For 8 sheets that contain sulfur, the density of states near the Fermi level and mean nearest-neighbour distance were calculated with PBE+D3(BJ) in GPAW, and the table gathers the results.

| crystal | form | DOS within 0.2 eV of the Fermi level (states/eV per atom) | mean nearest-neighbour distance (Å) |
|---|---|---|---|
| Mo4Te7S | 2 layers | 0.33 | 2.66 |
| PtTeS | 2 layers | 0.74 | 2.55 |
| ZrSnSe2S2 | 2 layers | 0.17 | 2.58 |
| CdSnS3 | single layer | 0.34 | 2.55 |
| HfTeS | parallel, Te over S | 0.22 | 2.65 |
| Sn2TeSeS2 | 2 layers | 0.13 | 2.66 |
| SiSnTe2S2 | 3 layers | 0.38 | 2.51 |
| NbSeS | parallel, Se over Nb | 0.87 | 2.51 |

In most rows, density of states near the Fermi level and mean nearest-neighbour distance pull in opposite directions: a higher density of states near the Fermi level usually comes with a smaller mean nearest-neighbour distance. Mo4Te7S and ZrSnSe2S2 do not fit the pattern. The density of states near the Fermi level of Mo4Te7S, 0.33 states/eV per atom, is higher than that of ZrSnSe2S2, 0.17 states/eV per atom, but its mean nearest-neighbour distance is larger: 2.66 Å versus 2.58 Å.